I ran PBE calculations in VASP 6.6.1 for 10 crystals that contain copper, and the table gives the resulting degree of spin polarisation near the Fermi level, formation energy and density of states near the Fermi level. The mean atomic mass was not a result of the calculations but followed from the formula.

| crystal | structure | mean atomic mass (u) | degree of spin polarisation (%) | formation energy (eV/atom) | DOS within 0.2 eV of the Fermi level (states/eV per atom) |
|---|---|---|---|---|---|
| CuHgC2O6 | R-3 | 38.42 | 99.6 | -0.97 | 0.5 |
| ZnCuO2 | Pmc2_1 | 40.23 | 70.3 | -0.87 | 0.7 |
| NbCu2BiO6 | R-3 | 52.50 | 82.6 | -1.35 | 0.7 |
| Fe2CoCu | Pmmm | 58.54 | 60.2 | 0.09 | 0.9 |
| Co5Cu | P-3m1 | 59.70 | 70.1 | 0.05 | 1.1 |
| CoNi2Cu | R3m | 59.97 | 66.5 | 0.04 | 1.1 |
| FeCu4 | R-3m | 62.01 | 36.6 | 0.07 | 0.5 |
| CuAuO2 | R-3m | 73.13 | 11.2 | -0.05 | 0.5 |
| MnCu2SnSe4 | I-42m | 77.08 | 9.6 | -0.33 | 0.2 |
| CuRh | Pmma | 83.23 | 14.0 | 0.12 | 1.2 |

- In terms of degree of spin polarisation near the Fermi level, CuHgC2O6 was at the top with 99.6 % and MnCu2SnSe4 at the bottom with 9.6 %.
- The mean atomic mass and the degree of spin polarisation near the Fermi level tended to move in opposite directions: where the mean atomic mass was higher, the degree of spin polarisation near the Fermi level was mostly lower.
- This did not hold for NbCu2BiO6 compared with ZnCuO2. With a higher mean atomic mass of 52.50 u against 40.23 u, NbCu2BiO6 still had a higher degree of spin polarisation near the Fermi level, 82.6 % against 70.3 %.